## Calculated values of elastic constant C12, mean nearest-neighbour distance and Poisson's ratio for crystals that contain aluminium

For 12 crystals that contain aluminium, the table gives the elastic constant C12, mean nearest-neighbour distance and Poisson's ratio. The values come from calculations with LDA, carried out in CP2K.

```
crystal       structure  C12 (GPa)  mean nearest-neighbour distance (Å)  Poisson's ratio
ScAlSb2O6           R3m        101                               1.9483            0.320
AlGaS3              R3c         80                               2.3555            0.301
AlIn3P4           P-4m2         35                               2.4649            0.289
AlIn2Sb2As         P3m1         37                               2.6152            0.288
AlIn2P3            P3m1         51                               2.4325            0.286
Al3P2N             P3m1         65                               2.1124            0.283
AlInP2            P-4m2         36                               2.4026            0.283
Al2InSbAs2         P3m1         39                               2.5257            0.280
AlGaInAs3          P3m1         42                               2.4620            0.267
Al2GaSb3           P3m1         35                               2.6324            0.255
GaAl3As4          P-43m         54                               2.4366            0.255
LaAl2       cubic Laves         34                               2.9947            0.223
```

Among these crystals, ScAlSb2O6 reaches the highest elastic constant C12. The crystal with the lowest elastic constant C12 is LaAl2. Where the elastic constant C12 is higher, the mean nearest-neighbour distance is usually smaller. Compare AlGaInAs3 with AlInP2. The elastic constant C12 is 42 GPa for AlGaInAs3 and 36 GPa for AlInP2. The mean nearest-neighbour distance, however, is 2.4620 Å for AlGaInAs3 and 2.4026 Å for AlInP2, so it is larger for AlGaInAs3. A further exception appears when AlIn2Sb2As is compared with AlIn3P4. Here AlIn2Sb2As shows the higher elastic constant C12 (37 GPa against 35 GPa). Yet its mean nearest-neighbour distance of 2.6152 Å is larger than the 2.4649 Å found for AlIn3P4. Of the crystals in the table, 6 contain indium. Their elastic constant C12 averages 40 GPa, against 62 GPa for the others.